Below you find the volume per atom and density for 18 crystals of space group I422. The numbers are calculated values. We used SevenNet-0 in SevenNet 0.13.0. The column for mean atomic mass needs no calculation. The formula gives it directly.

```
crystal     volume per atom (Å³)  density (g/cm³)  mean atomic mass (u)
MnAl4Cu                     15.2              4.1                 37.74
CaPbB4C4                    11.6              4.8                 33.86
Al4CuRu                     15.5              4.9                 45.42
YAl3Te4                     27.7              5.1                 85.03
ZnCdCu2F8                   12.0              5.3                 38.07
YGa3Te4                     28.1              6.0                101.06
YIn3Te4                     30.6              6.4                117.97
Al4CuPt                     15.7              6.5                 61.09
SrCaNi8Sn4                  17.0              7.5                 76.58
In4CuAg                     22.0              7.9                105.12
In4NiAg                     21.2              8.2                104.31
MnCoSn4                     19.4              8.4                 98.12
SrCaPd8Sn4                  20.5              8.4                103.85
MnFeSn4                     19.2              8.4                 97.60
MnRuSn4                     20.4              8.5                105.14
In4CuAu                     21.9              9.1                119.97
NiHgPb4                     26.1             11.5                181.35
HgRhPb4                     26.1             12.0                188.72
```

Of all crystals here, YIn3Te4 has the largest volume per atom: 30.6 Å³. CaPbB4C4 has the smallest volume per atom: 11.6 Å³. Compare the volume per atom with the mean atomic mass. On the whole, a larger volume per atom comes with a higher mean atomic mass. Compare YAl3Te4 with MnRuSn4. The volume per atom is 27.7 Å³ for YAl3Te4 and 20.4 Å³ for MnRuSn4. By the tendency, you would expect the opposite of what we find: the mean atomic mass of YAl3Te4 is lower, 85.03 u against 105.14 u. In the series YAl3Te4 27.7 Å³, YGa3Te4 28.1 Å³, YIn3Te4 30.6 Å³, one element moves down its group. The volume per atom goes up every time. The mean volume per atom is 28.8 Å³ for the 3 crystals that contain yttrium. It is 18.9 Å³ for all the others.